This table reports calculated minimum direct gaps for 11 crystals that contain aluminium. The calculations used LDA (VWN) in FLEUR MaX-R8.1. The crystal structures had been relaxed beforehand with PBE. The column for mean atomic mass is derived from the formula and does not depend on the calculations.

| crystal | mean atomic mass (u) | minimum direct gap (eV) |
|---|---|---|
| AlSb (wurtzite) | 74 | 0.8 |
| AlInAs2 (P3m1) | 73 | 0.2 |
| GaAlAs2 (P3m1) | 62 | 0.4 |
| ScAlAs2 (P3m1) | 55 | 1.5 |
| AlBAs2 (P3m1) | 47 | 0.3 |
| GaAlP2 (P-4m2) | 40 | 1.6 |
| GaAlP2 (R3m) | 40 | 1.5 |
| AlInO3 (P6_3/mmc) | 38 | 2.4 |
| Sc2AlInN4 (P2/m) | 36 | 1.4 |
| GaAlN2 (R3m) | 31 | 2.5 |
| ScAlO3 (I4/mcm) | 24 | 2.7 |

The data show a tendency for the minimum direct gap to be smaller in crystals whose mean atomic mass is higher. Comparing GaAlP2 (P-4m2) with Sc2AlInN4 gives a counterexample. The mean atomic mass of GaAlP2 (P-4m2) (40 u) exceeds that of Sc2AlInN4 (36 u), while the minimum direct gap of GaAlP2 (P-4m2) (1.6 eV) is larger than that of Sc2AlInN4 (1.4 eV). AlSb and AlBAs2 do not follow the tendency either. The mean atomic mass of AlSb (74 u) is higher than that of AlBAs2 (47 u), and the minimum direct gap of AlSb (0.8 eV) is nevertheless larger than that of AlBAs2 (0.3 eV). The smallest minimum direct gap in the table is that of AlInAs2 (0.2 eV), and the largest minimum direct gap is that of ScAlO3 (2.7 eV). Averaged over the 4 crystals that contain arsenic, the minimum direct gap is 0.6 eV. For the remaining crystals, the mean is 1.8 eV.